# Exercise on crystals that contain chlorine: effective electron mass and band gap

Using VASP at the rev-vdW-DF2 level, we computed the effective electron mass and band gap of 10 crystals that contain chlorine. The table collects these results.

| crystal | structure | electron mass (mₑ) | band gap (eV) |
|---|---|---|---|
| AuBiCl4 | Cmmm | 0.44 | 0.798 |
| Na4Br3Cl | Pm-3m | 0.33 | 4.309 |
| Be2Br3Cl | Cm | 0.35 | 5.297 |
| PdBrCl | Cc | 0.65 | 0.579 |
| AlCl3 | C2/m | 0.98 | 5.008 |
| AlClO | Pmmn | 0.39 | 5.663 |
| YbGeBiCl | R3m | 0.23 | 0.580 |
| InAgBrCl | Amm2 | 0.41 | 1.046 |
| ZrNCl | R-3m | 0.86 | 1.746 |
| SnPbCl4 | C2/m | 0.79 | 2.433 |

We looked for a link between the effective electron mass and the band gap in this table and found none that is clear. The band gap is largest for AlClO, at 5.663 eV, and smallest for PdBrCl, at 0.579 eV.